**Crystals that contain sodium: band gaps**

Listed here are 6 crystals that contain sodium together with their band gaps. The calculations used G0W0@LDA as implemented in ABINIT 10.8.3. The crystal structures were relaxed beforehand with PBE. The mean atomic mass is not a calculated result. It follows from the formula.

```json
[
  {"crystal": "NaAu3Se2", "structure": "P-3m1", "mean atomic mass (u)": 128.64, "band gap (eV)": 1.168},
  {"crystal": "NaMgSb", "structure": "P4/nmm", "mean atomic mass (u)": 56.35, "band gap (eV)": 1.632},
  {"crystal": "KNaH2S2", "structure": "Pm", "mean atomic mass (u)": 21.37, "band gap (eV)": 4.930},
  {"crystal": "NaCl", "structure": "rock salt", "mean atomic mass (u)": 29.22, "band gap (eV)": 7.998},
  {"crystal": "NaMgF3", "structure": "cubic perovskite", "mean atomic mass (u)": 20.86, "band gap (eV)": 10.547},
  {"crystal": "NaF", "structure": "rock salt", "mean atomic mass (u)": 20.99, "band gap (eV)": 10.671}
]
```

As a rule, the entries with a higher mean atomic mass are those with a smaller band gap. The trend does not hold for NaCl and KNaH2S2. Although the mean atomic mass of NaCl is higher (29.22 u versus 21.37 u), its band gap is larger (7.998 eV versus 4.930 eV).